The following table holds mean nearest-neighbour distance and formation energy of 12 crystals that contain aluminium, as computed with PET-OMat-S in UPET 0.3.1.

| crystal | structure | mean nearest-neighbour distance (Å) | formation energy (eV/atom) |
|---|---|---|---|
| Al2GaP3 | Cmc2_1 | 2.3814 | -0.554 |
| Al6CoNiRu | P3m1 | 2.4575 | -0.349 |
| Al5Ru | R-3c | 2.7258 | -0.277 |
| AlMoGe | P3_212 | 2.6318 | -0.264 |
| MgMn2Al4Ni | Pmmm | 2.6114 | -0.229 |
| Ti2AlCu | P2_1/m | 2.6427 | -0.209 |
| TiAlAg | P6_3/mmc | 2.6884 | -0.184 |
| Al2InBiAs2 | P3m1 | 2.5944 | -0.161 |
| AlGaCu | R-3m | 2.4939 | -0.139 |
| TiAl4Cu | P4/nmm | 2.5896 | 0.034 |
| AlGa2 | I4/mmm | 2.9080 | 0.041 |
| Al8Sn3C3 | C2/m | 2.1550 | 0.220 |

For this set, knowing the formation energy tells us little about the mean nearest-neighbour distance. Al8Sn3C3 has the highest formation energy in the table, at 0.220 eV/atom, and Al2GaP3 the lowest, at -0.554 eV/atom. These results do not settle whether all the crystals can be made. A few of them exist only on paper.